The lattice parameters a of crystals with the cubic perovskite structure

This table gives calculated lattice parameters a for 11 crystals with the cubic perovskite structure. The method is PBEsol, and the program is VASP. No calculation enters the mean atomic mass, which is fixed by the formula of each crystal.

| crystal | mean atomic mass (u) | a (Å) |
|---|---|---|
| NaSnI3 | 104.5 | 6.11 |
| ZnTlBr3 | 101.9 | 5.14 |
| NaSrI3 | 98.3 | 6.30 |
| BaBiO3 | 78.9 | 4.36 |
| SrHfO3 | 62.8 | 4.09 |
| BaMoO3 | 56.3 | 4.02 |
| LaAlS3 | 52.4 | 4.62 |
| SrTiO3 | 36.7 | 3.89 |
| KNbO3 | 36.0 | 3.99 |
| LiTcO3 | 30.4 | 3.79 |
| NaCaF3 | 24.0 | 4.38 |

Of all entries, NaSrI3 shows the largest lattice parameter a and LiTcO3 the smallest lattice parameter a. Crystals with a larger lattice parameter a mostly have a higher mean atomic mass as well. NaCaF3 and BaMoO3 go against the tendency. With 4.38 Å against 4.02 Å, the lattice parameter a of NaCaF3 is larger, while its mean atomic mass, 24.0 u, is lower than that of BaMoO3, 56.3 u. For the lattice parameter a, the mean is 5.60 Å over the 3 crystals that contain sodium and 4.24 Å over all others.